Crystals that contain silver: elastic constant C12, elastic constant C44 and elastic constant C11

We calculated the elastic constant C12, elastic constant C44 and elastic constant C11 of 7 crystals that contain silver with r2SCAN+rVV10, using VASP. The results are summarized in the table.

```
crystal	structure	C12 (GPa)	C44 (GPa)	C11 (GPa)
InAgO2	R-3m	79.0	7.5	184.8
InAgO	P4/mmm	86.3	6.0	97.5
CdAg	CsCl type	93.8	58.2	101.6
Ag3Pd	P-6m2	112.4	30.4	197.8
HfAg3	Cu3Au type	113.5	45.8	138.5
CuAgPdSn	F-43m	136.4	62.0	133.8
InCuAgPd	F-43m	136.7	65.8	134.6
```

The highest elastic constant C11 in the table belongs to Ag3Pd, at 197.8 GPa, and the lowest to InAgO, at 97.5 GPa. The elastic constant C11 does not follow the elastic constant C44 in any clear way across this set.